Crystals of space group P4/mmm: volume per atom, formation energy and density

We calculate the volume per atom, formation energy and density of 17 crystals of space group P4/mmm with SevenNet-l3i5, running SevenNet 0.13.0, and collect the results in this table. Unlike the other columns, the mean atomic mass follows from the formula rather than from the calculations.

| crystal | volume per atom (Å³) | formation energy (eV/atom) | mean atomic mass (u) | density (g/cm³) |
|---|---|---|---|---|
| KSiB12 | 10.385 | 0.180 | 14 | 2.249 |
| Sr2CaTi3O9 | 12.093 | -3.124 | 34 | 4.604 |
| ScGaN2 | 10.847 | -0.962 | 36 | 5.461 |
| Al8CoNi3 | 15.061 | -0.424 | 38 | 4.143 |
| La2ZnSiO6 | 11.534 | -2.716 | 47 | 6.728 |
| LiZr2BiO6 | 14.227 | -2.376 | 49 | 5.770 |
| CaNb2PbO6 | 13.616 | -2.290 | 53 | 6.452 |
| Ba2ScSbO6 | 14.491 | -2.588 | 54 | 6.158 |
| Al5Pt | 15.847 | -0.346 | 55 | 5.763 |
| Ba2GeSnO6 | 13.706 | -2.130 | 56 | 6.809 |
| Fe3Co2Ni | 11.474 | -0.117 | 57 | 8.300 |
| BiHF2 | 21.645 | -1.433 | 62 | 4.756 |
| ZrTi2Pb3O9 | 13.395 | -2.301 | 64 | 7.872 |
| HfNbPb2O6 | 14.174 | -2.229 | 78 | 9.159 |
| Ba3ZnP2O | 31.224 | -1.289 | 79 | 4.219 |
| BaHf2PbO6 | 14.607 | -2.959 | 80 | 9.066 |
| ZnRu2Ge | 14.114 | -0.100 | 85 | 10.005 |

KSiB12 shows the lowest density (2.249 g/cm³), while ZnRu2Ge shows the highest (10.005 g/cm³). A higher density generally goes with a higher mean atomic mass in this table. La2ZnSiO6 breaks the pattern relative to Ba3ZnP2O. Its density is higher (6.728 g/cm³ against 4.219 g/cm³), while its mean atomic mass is lower (47 u against 79 u). Density equals mean atomic mass over volume per atom. The mean atomic mass is higher for Ba3ZnP2O, but its volume per atom of 31.224 Å³ exceeds the 11.534 Å³ of La2ZnSiO6, so Ba3ZnP2O has the lower density. The tendency likewise fails for CaNb2PbO6 and BiHF2. With 6.452 g/cm³, the density of CaNb2PbO6 is higher than the 4.756 g/cm³ of BiHF2, while the mean atomic mass of CaNb2PbO6 is lower, at 53 u against 62 u. The atoms of BiHF2 occupy 21.645 Å³ each, compared with 13.616 Å³ for CaNb2PbO6. This larger volume per atom outweighs the heavier atoms and makes BiHF2 the less dense of the two. Nearly equal densities (4.143 g/cm³ for Al8CoNi3, 4.219 g/cm³ for Ba3ZnP2O) go with clearly different mean atomic masses (38 u and 79 u).